### Calculated work function and density of states near the Fermi level of films with (110) faces

The following table summarises the work function and density of states near the Fermi level obtained so far for 9 films with (110) faces. Every value comes from a calculation with r2SCAN, run in VASP 6.6.1.

```
crystal         crystal structure    film  work function (eV)  DOS within 0.2 eV of the Fermi level (states/eV per atom)
VO2(110)                   rutile   6.4 Å                5.55                                                       0.17
TiTaNb2C4(110)               P4mm   8.8 Å                3.55                                                       0.28
TiSiGe(110)                  F222   4.2 Å                3.87                                                       0.42
ZrTiN2(110)                P4/mmm   8.8 Å                2.14                                                       0.43
Al3Ru2(110)                I4/mmm   6.5 Å                4.59                                                       0.49
MoAs2(110)                   C2/m   9.1 Å                4.77                                                       0.58
IrO2(110)                I4_1/amd   8.2 Å                6.34                                                       0.59
TiMoN(110)                 I4_1md   7.4 Å                3.45                                                       0.78
Ta8Co(110)                 I4/mmm  20.3 Å                4.86                                                       0.91
```

No consistent trend links the density of states near the Fermi level to the work function across these crystals. Although the work function of MoAs2(110) (4.77 eV) is very close to that of Ta8Co(110) (4.86 eV), the two differ clearly in density of states near the Fermi level, with 0.58 states/eV per atom against 0.91 states/eV per atom.